Each of the 13 films that contain phosphorus in the table was calculated with PBEsol in VASP, and the columns give the resulting minimum direct gap, surface energy, electron affinity and mean nearest-neighbour distance.

```json
[
  {"crystal": "AlIn2Sb2P(11-20)", "crystal structure": "P3m1", "film": "8.7 Å", "minimum direct gap (eV)": 1.11, "surface energy (J/m²)": 0.35, "electron affinity (eV)": 4.03, "mean nearest-neighbour distance (Å)": 2.598},
  {"crystal": "Al4InSb4P(100)", "crystal structure": "I-4", "film": "19.2 Å", "minimum direct gap (eV)": 0.77, "surface energy (J/m²)": 0.90, "electron affinity (eV)": 4.31, "mean nearest-neighbour distance (Å)": 2.563},
  {"crystal": "Ga2In3As3P2(11-20)", "crystal structure": "R3m", "film": "8.3 Å", "minimum direct gap (eV)": 1.16, "surface energy (J/m²)": 0.61, "electron affinity (eV)": 3.97, "mean nearest-neighbour distance (Å)": 2.472},
  {"crystal": "Ga3Sb2P(11-20)", "crystal structure": "P3m1", "film": "4.2 Å", "minimum direct gap (eV)": 1.44, "surface energy (J/m²)": 0.45, "electron affinity (eV)": 3.85, "mean nearest-neighbour distance (Å)": 2.452},
  {"crystal": "AlIn2P3(010)", "crystal structure": "Cc", "film": "7.0 Å", "minimum direct gap (eV)": 1.49, "surface energy (J/m²)": 0.67, "electron affinity (eV)": 3.89, "mean nearest-neighbour distance (Å)": 2.401},
  {"crystal": "GaInP2(100)", "crystal structure": "Pmn2_1", "film": "10.0 Å", "minimum direct gap (eV)": 1.01, "surface energy (J/m²)": 0.74, "electron affinity (eV)": 4.25, "mean nearest-neighbour distance (Å)": 2.387},
  {"crystal": "Ga5As4P(11-20)", "crystal structure": "R3m", "film": "4.0 Å", "minimum direct gap (eV)": 1.76, "surface energy (J/m²)": 0.57, "electron affinity (eV)": 3.73, "mean nearest-neighbour distance (Å)": 2.367},
  {"crystal": "Al2GaInP4(010)", "crystal structure": "Cm", "film": "7.9 Å", "minimum direct gap (eV)": 1.58, "surface energy (J/m²)": 0.84, "electron affinity (eV)": 4.26, "mean nearest-neighbour distance (Å)": 2.359},
  {"crystal": "AlGa2SbP2(11-20)", "crystal structure": "P3m1", "film": "4.0 Å", "minimum direct gap (eV)": 1.69, "surface energy (J/m²)": 0.56, "electron affinity (eV)": 3.73, "mean nearest-neighbour distance (Å)": 2.347},
  {"crystal": "Al4InP5(11-20)", "crystal structure": "R3m", "film": "3.9 Å", "minimum direct gap (eV)": 2.22, "surface energy (J/m²)": 0.73, "electron affinity (eV)": 3.82, "mean nearest-neighbour distance (Å)": 2.317},
  {"crystal": "Al3GaP4(010)", "crystal structure": "Cm", "film": "3.9 Å", "minimum direct gap (eV)": 2.22, "surface energy (J/m²)": 0.76, "electron affinity (eV)": 3.86, "mean nearest-neighbour distance (Å)": 2.295},
  {"crystal": "In2PN(100)", "crystal structure": "Pmn2_1", "film": "5.7 Å", "minimum direct gap (eV)": 0.93, "surface energy (J/m²)": 0.87, "electron affinity (eV)": 4.46, "mean nearest-neighbour distance (Å)": 2.215},
  {"crystal": "B3P2N(100)", "crystal structure": "Imm2", "film": "7.5 Å", "minimum direct gap (eV)": 1.11, "surface energy (J/m²)": 1.35, "electron affinity (eV)": 4.80, "mean nearest-neighbour distance (Å)": 1.660}
]
```

Where the minimum direct gap is larger, the electron affinity is usually smaller. Al2GaInP4(010) has a larger minimum direct gap than Ga2In3As3P2(11-20) (1.58 eV against 1.16 eV), yet its electron affinity is larger: 4.26 eV against 3.97 eV. Likewise, Al3GaP4(010) has a larger minimum direct gap than AlGa2SbP2(11-20), with 2.22 eV against 1.69 eV, and yet the electron affinity of Al3GaP4(010), at 3.86 eV, is larger than the value of 3.73 eV for AlGa2SbP2(11-20).